The mean nearest-neighbour distance and formation energy shown here were calculated for 14 crystals of two elements with VASP at the rSCAN level.

```
crystal             mean nearest-neighbour distance (Å)  formation energy (eV/atom)
TaNb (CsCl type)                                   2.87                        0.01
ScN (rock salt)                                    2.25                       -2.23
HfB12 (Fm-3m)                                      1.75                       -0.21
FeCo (CsCl type)                                   2.45                       -0.22
HfC (rock salt)                                    2.31                       -1.19
Nb3Sb (Pm-3n)                                      2.73                       -0.35
TiC (rock salt)                                    2.16                       -1.03
ScTa (P-3m1)                                       3.01                        0.22
MgO (wurtzite)                                     1.96                       -2.95
ZrTa (P-3m1)                                       2.99                        0.27
ZnSe (zinc blende)                                 2.45                       -0.84
VN (NiAs type)                                     2.06                       -1.26
Ni7Si4 (P-6m2)                                     2.29                       -0.45
InSb (zinc blende)                                 2.84                       -0.24
```

Most crystals with a larger mean nearest-neighbour distance also have a higher formation energy, with some exceptions. HfC and HfB12 go against this. HfC has the larger mean nearest-neighbour distance (2.31 Å against 1.75 Å), yet its formation energy, -1.19 eV/atom, is lower than that of HfB12, -0.21 eV/atom. The mean formation energy is 0.17 eV/atom among the 3 crystals that contain tantalum and -1.00 eV/atom among the others. ZrTa and MgO mark the two ends of the range in formation energy, with 0.27 eV/atom and -2.95 eV/atom.